The table lists the static permittivity, band gap, bulk modulus and maximum zone-centre phonon frequency without LO shift of 9 crystals that contain chlorine, all calculated with PBE in Quantum ESPRESSO.

\begin{tabular}{lrrrrr}
\hline
crystal & structure & static relative permittivity & band gap (eV) & bulk modulus (GPa) & max. phonon at Γ, no LO shift (cm⁻¹) \\
\hline
Na2HCl & R-3m & 10 & 3.96 & 22 & 643.29 \\
AlCl3 & R-3c & 13 & 3.15 & 36 & 349.84 \\
Na4BrCl3 & I4/mmm & 7 & 4.67 & 22 & 179.85 \\
SrCl2 & fluorite & 9 & 5.24 & 34 & 171.07 \\
LiCl & rock salt & 15 & 6.25 & 32 & 168.64 \\
CsNaCl2 & R-3m & 8 & 4.60 & 16 & 153.71 \\
Rb3BrCl2 & P-6m2 & 6 & 4.23 & 13 & 148.96 \\
Cs3BrCl2 & P-6m2 & 6 & 4.37 & 11 & 136.52 \\
TlCl & zinc blende & 7 & 3.25 & 13 & 97.39 \\
\hline
\end{tabular}

As the bulk modulus goes up, the static permittivity mostly goes up with it. Compare Na4BrCl3 and CsNaCl2. The bulk modulus of Na4BrCl3 is higher (22 GPa against 16 GPa), but its static permittivity is lower (7 against 8). Averaged over the 3 crystals that contain bromine, the bulk modulus is 15 GPa, against 26 GPa for the rest.